Table of substitution energy and distance to the site's neighbours across point defects in crystals that contain molybdenum

This memo covers 11 point defects in crystals that contain molybdenum. Their substitution energy and distance to the site's neighbours come from PET-OMAD-S+D3(BJ) calculations run in UPET 0.3.1 and are given in the table that follows.

```
crystal    crystal structure                                                                defect  substitution energy (eV)  mean distance to neighbours (Å)
WMoS4                    R3m                                             V-doped, cell of 24 atoms                      -0.3                            2.323
WMo3S8                  Pmm2                                            Se-doped, cell of 24 atoms                       0.6                            2.501
Mo2TeSe3                P3m1  As-doped, −1.5% biaxial strain in the (0001) plane, cell of 54 atoms                       1.0                            2.558
WMoSe4                 P-6m2                                             S-doped, cell of 24 atoms                      -0.7                            2.395
W3MoS8                  Imm2                                             V-doped, cell of 24 atoms                      -0.4                            2.326
MoTeSe                 P-3m1                                            Bi-doped, cell of 24 atoms                       1.6                            2.807
CdMoTeO6             P-42_1m                                            Zn-doped, cell of 36 atoms                      -0.5                            2.003
WMoTe2Se2               P3m1                                            Sb-doped, cell of 24 atoms                       1.5                            2.713
MoSeS                  P-6m2                                            Te-doped, cell of 24 atoms                       1.3                            2.676
Mo2SeS3                 P3m1                                            As-doped, cell of 24 atoms                       1.6                            2.540
WMoSeS3                   Pm                                            Br-doped, cell of 24 atoms                       0.4                            2.554
```

Sorting by substitution energy and by distance to the site's neighbours gives broadly similar orders, since crystals with a higher substitution energy tend to have a larger distance to the site's neighbours. A counterexample: As-doped Mo2SeS3 (substitution energy 1.6 eV, distance to the site's neighbours 2.540 Å) and Te-doped MoSeS (substitution energy 1.3 eV, distance to the site's neighbours 2.676 Å). The substitution energy of As-doped Mo2SeS3 is higher, yet its distance to the site's neighbours is smaller. The mean distance to the site's neighbours is 2.606 Å among the 7 crystals that contain selenium and 2.288 Å among those that do not. Each defect is taken as neutral, and its energy is given for exchange of atoms with the pure elements.